## A table of effective hole mass and effective electron mass for crystals of space group R-3m

Below are 15 crystals of space group R-3m. For each one the table gives the effective hole mass and effective electron mass, as calculated with PBEsol in the unnamed code.

| crystal | hole mass (mₑ) | electron mass (mₑ) |
|---|---|---|
| Zr2Hf2TiO10 | 0.86 | 3.0 |
| YGaN2 | 0.67 | 0.4 |
| Na4HgSb2 | 0.50 | 0.2 |
| Sn2SeS3 | 0.66 | 0.4 |
| BaHgS2 | 0.79 | 0.4 |
| Ca3Zn2O5 | 0.87 | 0.4 |
| Zr4GeO10 | 1.27 | 3.3 |
| ScAlN2 | 0.48 | 0.4 |
| KInSe2 | 0.53 | 0.1 |
| Zr4HfO10 | 0.71 | 0.8 |
| Pb2TeS | 0.10 | 0.1 |
| Sc2AlIn2N5 | 0.64 | 0.4 |
| LiBiO2 | 1.14 | 0.4 |
| Pb2TeSe | 0.10 | 0.1 |
| Sc2InBN4 | 0.71 | 0.6 |

A similar effective hole mass does not guarantee a similar effective electron mass. For Zr2Hf2TiO10 the values are 0.86 mₑ and 3.0 mₑ, for Ca3Zn2O5 they are 0.87 mₑ and 0.4 mₑ. On the whole, effective hole mass and effective electron mass go together here: where the effective hole mass is larger, the effective electron mass is usually larger too. Exceptions exist. Take LiBiO2: its effective hole mass, 1.14 mₑ, is larger than that of Zr4HfO10, 0.71 mₑ. Yet its effective electron mass, 0.4 mₑ, is smaller than that of Zr4HfO10, 0.8 mₑ. Likewise, the effective hole mass of Ca3Zn2O5 (0.87 mₑ) is larger than that of Sc2InBN4 (0.71 mₑ), yet the effective electron mass of Ca3Zn2O5 is smaller, at 0.4 mₑ against 0.6 mₑ. A mean effective hole mass of 0.97 mₑ applies to the 5 crystals that contain oxygen, against 0.52 mₑ for all other entries.